## Computed minimum direct gaps across crystals of space group I-42m that contain oxygen

I run PBE0@PBE calculations in GPAW 26.7.0 for 13 crystals of space group I-42m that contain oxygen, and the table shows the resulting minimum direct gaps. The structures come from an earlier relaxation with PBEsol, not with the method used here. No calculation goes into the mean atomic mass. The formula fixes it.

| crystal | mean atomic mass (u) | minimum direct gap (eV) |
|---|---|---|
| ZrHf3O8 | 62.9 | 7.1 |
| Cs3TaO8 | 59.0 | 6.5 |
| SrZr2PbO6 | 57.3 | 5.6 |
| BaHfGa2O6 | 55.1 | 5.1 |
| BaSrZr2O6 | 50.3 | 6.2 |
| LaLuAl2O6 | 46.4 | 6.3 |
| SrCaSn2O6 | 46.1 | 4.4 |
| KLaZr2O6 | 45.6 | 6.4 |
| LaYAl2O6 | 37.8 | 6.2 |
| K3TaO8 | 35.5 | 6.6 |
| Na3NbO8 | 24.2 | 5.8 |
| Li3NbO8 | 20.1 | 5.5 |
| ZnBe3O4 | 19.6 | 7.1 |

LaLuAl2O6 and SrCaSn2O6 have nearly the same mean atomic mass, 46.4 u and 46.1 u, but their minimum direct gap differs clearly: 6.3 eV against 4.4 eV. I see no clear relation between the mean atomic mass and the minimum direct gap in this table. The mean minimum direct gap is 5.4 eV among the crystals that contain strontium (there are 3) and 6.3 eV among the others.